### Computed ionisation energy, minimum direct gap and electron affinity of selected films that contain silicon

We report calculated ionisation energy, minimum direct gap and electron affinity for 16 films that contain silicon. Calculations used PBE in Quantum ESPRESSO 7.5. Input structures were relaxed with PBEsol in a separate step.

```
crystal            crystal structure                               film  ionisation energy (eV)  minimum direct gap (eV)  electron affinity (eV)
Si3GeBr(010)                       –  13 Å, H-capped, Br at the surface                    5.25                      0.5                     4.8
Si2Ge2SbN3O2(100)                  –            10 Å, Sb at the surface                    4.50                      1.1                     3.4
Si5Se2O8(10-10)                    –             7 Å, Se at the surface                    6.08                      1.4                     4.6
SiGe(100)                       Pmma                    5.9 Å, H-capped                    4.73                      1.6                     3.2
Si2Ge(110)                      C2/m                   11.1 Å, H-capped                    4.79                      1.6                     3.6
Si3Sn(11-20)                    P3m1                    8.0 Å, H-capped                    4.78                      1.9                     3.2
Si2Ge2PN3O2(100)                   –             10 Å, P at the surface                    5.71                      2.0                     3.7
SiGe2Sn(11-20)                   R3m                    4.1 Å, H-capped                    4.95                      2.0                     3.1
SiC(110)                 zinc blende                    9.2 Å, H-capped                    5.11                      2.0                     3.1
ZnSiN2(100)                   Pna2_1                             13.1 Å                    5.53                      2.1                     3.4
Si3N4(0001)                   P6_3/m                              5.8 Å                    6.19                      2.3                     3.9
Si2SeO3(0001)                      –             7 Å, Se at the surface                    6.43                      2.4                     4.0
SiO2(100)                   P4_32_12                             10.1 Å                    6.86                      2.4                     4.4
MgSiO3(100)                        –            10 Å, Si at the surface                    6.50                      3.3                     3.2
SiGeO4(001)                   P2_1/c                              4.7 Å                    8.19                      4.3                     3.9
Al2SiO5(001)                    Cmcm                              9.1 Å                    7.91                      5.3                     2.7
```

The data show a general trend of minimum direct gap rising with ionisation energy. For Si5Se2O8(10-10) and SiGe2Sn(11-20) the trend does not hold: Si5Se2O8(10-10) has the higher ionisation energy (6.08 eV, 4.95 eV for SiGe2Sn(11-20)), and its minimum direct gap of 1.4 eV is smaller than the 2.0 eV of SiGe2Sn(11-20).